Listed here are 12 crystals of space group Cmcm that contain bromine together with their density, volume per atom and band gap, as calculated in VASP 6.6.1 at the PBEsol level. Mean atomic masses are taken from the chemical formula rather than from the calculations.

| crystal | density (g/cm³) | mean atomic mass (u) | volume per atom (Å³) | band gap (eV) |
|---|---|---|---|---|
| LiH2BrO | 2.85 | 21.0 | 12.2 | 4.48 |
| NaBBr4 | 3.24 | 58.9 | 30.2 | 4.19 |
| NaBr | 3.14 | 51.4 | 27.2 | 3.62 |
| CsAg2BrCl2 | 4.53 | 83.2 | 30.5 | 2.17 |
| CsAg2Br3 | 4.94 | 98.1 | 33.0 | 2.09 |
| NaIBr2O2 | 3.67 | 56.9 | 25.8 | 2.00 |
| TlCu2Br3 | 6.11 | 95.2 | 25.9 | 1.79 |
| NaCu2Br3 | 4.29 | 65.0 | 25.1 | 1.36 |
| CsAu2Br3 | 6.63 | 127.8 | 32.0 | 1.28 |
| Cu2AgBr3 | 5.27 | 79.1 | 24.9 | 0.84 |
| Ag2AuBr3 | 7.63 | 108.7 | 23.7 | 0.00 |
| AuBr | 10.48 | 138.4 | 21.9 | 0.00 |

- The 3 crystals that contain gold have a mean band gap of 0.43 eV. For the remainder the mean is 2.50 eV.
- Crystals with a higher density generally have a smaller band gap, though not without exception.
- CsAg2BrCl2 does not follow this pattern: its density is higher than that of NaIBr2O2 (4.53 g/cm³ against 3.67 g/cm³), yet its band gap is larger (2.17 eV against 2.00 eV).

PBEsol tends to give band gaps below the measured values.